Using PBEsol in VASP, we computed the surface energy, density of states near the Fermi level and work function of 14 films with (100) faces. The table summarizes what came out.

| crystal | crystal structure | film | surface energy (J/m²) | DOS within 0.2 eV of the Fermi level (states/eV per atom) | work function (eV) |
|---|---|---|---|---|---|
| InSn(100) | C2/m | 10.8 Å | 0.42 | 0.47 | 4.0 |
| Si2GeC(100) | P-4m2 | 12.2 Å | 0.65 | 0.13 | 4.4 |
| TiCrO4(100) | Cmmm | 12.7 Å | 0.72 | 0.38 | 6.3 |
| ZnAl4Ni(100) | I422 | 12.1 Å | 1.31 | 0.44 | 4.3 |
| InPd2(100) | Pnma | 11.3 Å | 1.39 | 0.41 | 4.4 |
| LaFeSi(100) | P4/nmm | 10.1 Å | 1.57 | 1.29 | 3.2 |
| Al2Ni(100) | C2/m | 18.9 Å | 1.62 | 0.42 | 4.4 |
| TiMoSi2Ge2(100) | C2 | 8.4 Å | 1.76 | 0.56 | 4.4 |
| WSiGe(100) | I4mm | 6.5 Å | 2.59 | 0.73 | 4.9 |
| ZrTi4N5(100) | C2/m | 17.5 Å | 2.85 | 0.40 | 3.8 |
| TaNbN2(100) | Imm2 | 8.8 Å | 3.34 | 0.53 | 4.3 |
| TiW2(100) | Fmmm | 6.3 Å | 3.47 | 1.27 | 4.0 |
| CoRu3(100) | Imm2 | 5.3 Å | 3.50 | 1.54 | 4.6 |
| Ir6Ru(100) | C2/m | 4.2 Å | 3.55 | 1.68 | 5.2 |

Of the crystals listed, Ir6Ru(100) has the highest density of states near the Fermi level (1.68 states/eV per atom) and Si2GeC(100) has the lowest density of states near the Fermi level (0.13 states/eV per atom). Sorting by density of states near the Fermi level and by surface energy gives broadly similar orders, since crystals with a higher density of states near the Fermi level tend to have a higher surface energy. InSn(100) and ZrTi4N5(100) go against this tendency. The density of states near the Fermi level of InSn(100) (0.47 states/eV per atom) is higher than that of ZrTi4N5(100) (0.40 states/eV per atom), yet its surface energy (0.42 J/m²) is lower than the surface energy of ZrTi4N5(100) (2.85 J/m²). LaFeSi(100) and TiW2(100) have nearly the same density of states near the Fermi level (1.29 states/eV per atom and 1.27 states/eV per atom), but clearly different surface energy: 1.57 J/m² against 3.47 J/m².